### Results on volume per atom and density for crystals that contain carbon

For 10 crystals that contain carbon, the volume per atom and density have been calculated with LAK, using VASP 6.6.1. The results are collected in the table below. It should be stated that the mean atomic mass follows from the formula alone and is not a calculated quantity.

| crystal | structure | volume per atom (Å³) | mean atomic mass (u) | density (g/cm³) |
|---|---|---|---|---|
| HfW2C3 | P-3m1 | 11.078 | 97.0 | 14.55 |
| HfTaC2 | P4/mmm | 11.919 | 95.9 | 13.36 |
| ZrTa3C4 | Cmmm | 11.758 | 85.3 | 12.04 |
| VWCS | R3m | 12.808 | 69.7 | 9.04 |
| AlWAsC | P3m1 | 16.392 | 74.4 | 7.54 |
| Ti6VC2N5 | R3m | 9.808 | 30.9 | 5.23 |
| Ti5C2N3 | P-6m2 | 10.413 | 30.5 | 4.87 |
| Ti3AlC | Pm-3m | 14.867 | 36.5 | 4.08 |
| Si5C3 | P3m1 | 11.437 | 22.1 | 3.20 |
| Si3C | P3m1 | 15.084 | 24.1 | 2.65 |

Crystals with a higher density tend to have a higher mean atomic mass as well, although the relation is not strict. VWCS and AlWAsC form an exception: the higher density belongs to VWCS (9.04 g/cm³, compared with 7.54 g/cm³), whereas its mean atomic mass (69.7 u) is lower than that of AlWAsC (74.4 u). Its heavier atoms notwithstanding, AlWAsC is less dense than VWCS. The explanation lies in the volume per atom, which is 16.392 Å³ for AlWAsC and 12.808 Å³ for VWCS.